This brief collects calculated values of density, longitudinal speed of sound and transverse speed of sound for 18 crystals that contain antimony. All calculations were done with MACE-MPA-0 in MACE.

```
crystal                density (g/cm³)  longitudinal speed of sound (km/s)  transverse speed of sound (km/s)
Mg2Sb3AsO12 (Cmm2)                5.64                                 7.3                              4.17
Fe2SbAsS2 (Pc)                    6.66                                 6.1                              3.66
PbSbAsO6 (P312)                   6.46                                 5.0                              2.70
RhIrSb2Se2 (P2_1)                 9.46                                 4.8                              2.70
Ga3InSbP3 (R3m)                   4.58                                 4.9                              2.69
Al3InSbAs2P (Pmm2)                4.06                                 5.1                              2.69
TaNbSb2 (Imm2)                    9.98                                 4.9                              2.66
Zr4CoIr3Sb4 (P-43m)              10.00                                 5.0                              2.60
AlGa5SbAs5 (P3m1)                 4.90                                 4.6                              2.46
Al4GeSb2Te (I-42m)                4.01                                 4.6                              2.44
In2Ni3Sb (P6/mmm)                 8.33                                 4.4                              2.29
AlIn2SbAs2 (I-4m2)                4.99                                 4.1                              2.13
AlInSbN (R3m)                     5.23                                 4.1                              1.97
Al2In4B2Sb3As5 (Amm2)             5.13                                 4.0                              1.94
LaCeAu2Bi2Sb2 (Pmm2)             10.29                                 3.1                              1.63
Al3In3Bi2SbAs3 (Cm)               5.43                                 3.3                              1.56
BiSb2As5Te6 (Pm)                  6.45                                 2.9                              1.55
SiGe5Sb8 (Pm)                     5.04                                 2.5                              1.34
```

The transverse speed of sound does not follow the density in any clear way across this set. The crystals PbSbAsO6 and BiSb2As5Te6 have nearly the same density (6.46 g/cm³ and 6.45 g/cm³), but clearly different values of the transverse speed of sound: 2.70 km/s and 1.55 km/s.